For 10 crystals of three elements, the table gives band gap and net spin moment per atom as calculated with HSE03 in VASP. The crystal structures were relaxed beforehand with another method, PBE. The column of mean atomic mass follows from the formula alone.

```json
[
  {"crystal": "MnSO4", "structure": "Cmcm", "band gap (eV)": 4.71, "net moment per atom (μB)": 0.83, "mean atomic mass (u)": 25.17},
  {"crystal": "CaMnTe2", "structure": "C2/m", "band gap (eV)": 1.88, "net moment per atom (μB)": 0.00, "mean atomic mass (u)": 87.55},
  {"crystal": "NaCrSe2", "structure": "C2/m", "band gap (eV)": 1.16, "net moment per atom (μB)": 0.00, "mean atomic mass (u)": 58.23},
  {"crystal": "V2Mn2O7", "structure": "C2/m", "band gap (eV)": 1.13, "net moment per atom (μB)": 0.91, "mean atomic mass (u)": 29.43},
  {"crystal": "MnHgS2", "structure": "P3m1", "band gap (eV)": 0.84, "net moment per atom (μB)": 1.25, "mean atomic mass (u)": 79.91},
  {"crystal": "Li2CrTe2", "structure": "P-4m2", "band gap (eV)": 0.00, "net moment per atom (μB)": 0.80, "mean atomic mass (u)": 64.22},
  {"crystal": "Li2VTe2", "structure": "P-4m2", "band gap (eV)": 0.00, "net moment per atom (μB)": 0.60, "mean atomic mass (u)": 64.00},
  {"crystal": "SrRuO3", "structure": "cubic perovskite", "band gap (eV)": 0.00, "net moment per atom (μB)": 0.40, "mean atomic mass (u)": 47.34},
  {"crystal": "LaFeSe3", "structure": "cubic perovskite", "band gap (eV)": 0.00, "net moment per atom (μB)": 0.93, "mean atomic mass (u)": 86.33},
  {"crystal": "TiInAs2", "structure": "P3m1", "band gap (eV)": 0.00, "net moment per atom (μB)": 0.25, "mean atomic mass (u)": 78.13}
]
```

Across the table, the net spin moment per atom and the band gap vary without a clear connection.